Formation energy and mean nearest-neighbour distance computed for crystals that contain carbon

I calculated the formation energy and mean nearest-neighbour distance of 12 crystals that contain carbon with r2SCAN, using GPAW, and the values are collected in the table below. Keep in mind that the mean atomic mass is not a computed result. It is fixed by the composition.

| crystal | formation energy (eV/atom) | mean atomic mass (u) | mean nearest-neighbour distance (Å) |
|---|---|---|---|
| CaC6 (Pm-3m) | 2.00 | 16.0 | 1.527 |
| ZrAlCN (R3m) | -0.93 | 36.1 | 2.191 |
| LaNi2B2C (I4/mmm) | -0.49 | 48.3 | 1.897 |
| Al2HgC2 (P-3m1) | 0.41 | 55.7 | 2.165 |
| WSiC2 (Pmc2_1) | 0.31 | 59.0 | 1.913 |
| VWC2 (Pmm2) | -0.17 | 64.7 | 2.152 |
| Ge2Sn3C3 (R3m) | 0.74 | 67.2 | 2.164 |
| Zr2SeC (P6_3/mmc) | -1.43 | 68.4 | 2.453 |
| Ta3Nb2WC6 (P-62m) | -0.26 | 82.0 | 2.240 |
| Ge7Pb3C2 (Cm) | 0.58 | 96.2 | 2.302 |
| Hf4Ta2CN5 (P-3m1) | -1.49 | 96.5 | 2.222 |
| YRe2GeC (Cmcm) | -0.40 | 109.2 | 2.208 |

There is a loose tendency for crystals with a larger mean nearest-neighbour distance to have a higher mean atomic mass too. One case that goes against this is Zr2SeC and YRe2GeC: Zr2SeC has the larger mean nearest-neighbour distance of the two (2.453 Å against 2.208 Å), yet its mean atomic mass of 68.4 u is lower than the 109.2 u of YRe2GeC. ZrAlCN and WSiC2 likewise do not fit. Although the mean nearest-neighbour distance of ZrAlCN is larger (2.191 Å versus 1.913 Å), ZrAlCN has a mean atomic mass of 36.1 u, which is lower than the 59.0 u I got for WSiC2. The spread in mean nearest-neighbour distance is set by Zr2SeC, at 2.453 Å, and CaC6, at 1.527 Å.